## Summary of band gap, electron affinity and ionisation energy for films with (110) faces

Listed below are 12 films with (110) faces together with their band gap, electron affinity and ionisation energy. Each value comes from a calculation with r2SCAN+rVV10 in VASP 6.6.1. The crystal structures had been relaxed with PBEsol before these calculations were run.

| crystal | crystal structure | film | band gap (eV) | electron affinity (eV) | ionisation energy (eV) |
|---|---|---|---|---|---|
| RbH(110) | rock salt | 10.5 Å | 2.69 | 0.63 | 3.3 |
| PbS(110) | rock salt | 12.5 Å | 1.31 | 3.33 | 4.6 |
| SiGe(110) | zinc blende | 7.8 Å, H-capped | 1.44 | 3.27 | 4.7 |
| PbTe(110) | rock salt | 4.6 Å | 1.29 | 3.54 | 4.8 |
| MgO(110) | rock salt | 13.4 Å | 2.62 | 2.25 | 4.9 |
| ZrNF(110) | half-Heusler | 9.1 Å | 3.26 | 1.78 | 5.0 |
| AlSb(110) | zinc blende | 17.4 Å | 0.83 | 4.24 | 5.1 |
| Be3Te2Se(110) | – | 12 Å, Se at the surface | 2.02 | 3.41 | 5.4 |
| Cd2SeS(110) | P4/mmm | 5.5 Å | 1.08 | 4.44 | 5.5 |
| AgCl(110) | rock salt | 3.8 Å | 2.15 | 4.11 | 6.3 |
| SiO2(110) | C222_1 | 13.1 Å | 2.26 | 4.49 | 6.8 |
| Cd2As2O7(110) | C2/m | 10.9 Å | 2.54 | 5.09 | 7.6 |

In most cases, a higher ionisation energy goes together with a larger electron affinity. Compare ZrNF(110) and PbS(110): the ionisation energy is higher for ZrNF(110) (5.0 eV as opposed to 4.6 eV), yet the electron affinity of ZrNF(110) is smaller, at 1.78 eV against 3.33 eV. The 3 crystals that contain oxygen have a mean ionisation energy of 6.4 eV. For the others, the mean is 5.0 eV.